**Volume per atom and density of states near the Fermi level of crystals of space group P-62m**

We calculated the volume per atom and density of states near the Fermi level of 16 crystals of space group P-62m with AM05, using VASP, and the results are collected in the table.

| crystal | volume per atom (Å³) | DOS within 0.2 eV of the Fermi level (states/eV per atom) |
|---|---|---|
| TaN | 11.2 | 0.1 |
| Cu2Si | 11.9 | 0.2 |
| Al2Ir | 14.3 | 0.2 |
| Sc3Al3Ga2Ni | 16.7 | 0.3 |
| Al2Pd | 14.9 | 0.3 |
| TaMoSi | 15.0 | 0.4 |
| Ni2Si | 10.6 | 0.4 |
| Al2Ni | 13.1 | 0.4 |
| Sc3Al3Ga2Ir | 17.3 | 0.4 |
| NbMoSi | 15.0 | 0.4 |
| TaP | 17.4 | 0.4 |
| TaAs | 19.5 | 0.4 |
| TaMo2N3 | 10.1 | 0.5 |
| Sc3Al3Ga2Ru | 17.3 | 0.5 |
| TaC | 11.8 | 0.6 |
| ZrRuP | 14.8 | 0.6 |

Between the volume per atom and the density of states near the Fermi level there is no clear relation in this table. Averaged over the 3 crystals that contain gallium, the volume per atom comes to 17.1 Å³. For the remaining crystals the mean is 13.8 Å³. The series TaN 11.2 Å³, TaP 17.4 Å³, TaAs 19.5 Å³ replaces one element by the next one down its group, and the volume per atom grows at every step. No crystal in the table exceeds TaAs in volume per atom, which reaches 19.5 Å³ there, and none falls below TaMo2N3, at 10.1 Å³.